# Calculation results for point defects in crystals that contain potassium, outward shift of the neighbours and maximum gap near the Fermi level

This table holds calculated outward shift of the neighbours and maximum gap near the Fermi level for 8 point defects in crystals that contain potassium. The method was PBEsol, run in Quantum ESPRESSO.

```
crystal    crystal structure                                                                       defect  mean outward shift of neighbours (Å)  max. gap near the Fermi level (eV)
K2PdCl4               P4/mmm                                                 Cl vacancy, cell of 27 atoms                                   0.1                               1.668
K4NaCl5                 C2/m                                    K vacancy (site 2 of 2), cell of 29 atoms                                   0.1                               5.112
Rb2KTaO8               I-42m                                                 Rb vacancy, cell of 23 atoms                                   0.0                               3.314
CsKH2F4                 I422  Cs-on-K antisite, −1.5% biaxial strain in the (001) plane, cell of 32 atoms                                   0.2                               6.639
KInTe2                I4/mcm                                                 Te vacancy, cell of 31 atoms                                  -0.3                               0.761
K2Ag2TeSe               P4mm                    K vacancy (next to 4 Ag, 4 Se and 1 Te), cell of 23 atoms                                  -0.1                               0.633
KMgH3       cubic perovskite                                                  H vacancy, cell of 39 atoms                                   0.0                               1.554
CsKF2                 P4/mmm                                                  K vacancy, cell of 31 atoms                                   0.3                               5.378
```

In most pairs of crystals, the one with the larger maximum gap near the Fermi level also has the larger outward shift of the neighbours. The Rb vacancy in Rb2KTaO8 is an exception. Its maximum gap near the Fermi level is larger than that of the Cl vacancy in K2PdCl4, 3.314 eV against 1.668 eV. Yet its outward shift of the neighbours is smaller, 0.0 Å against 0.1 Å.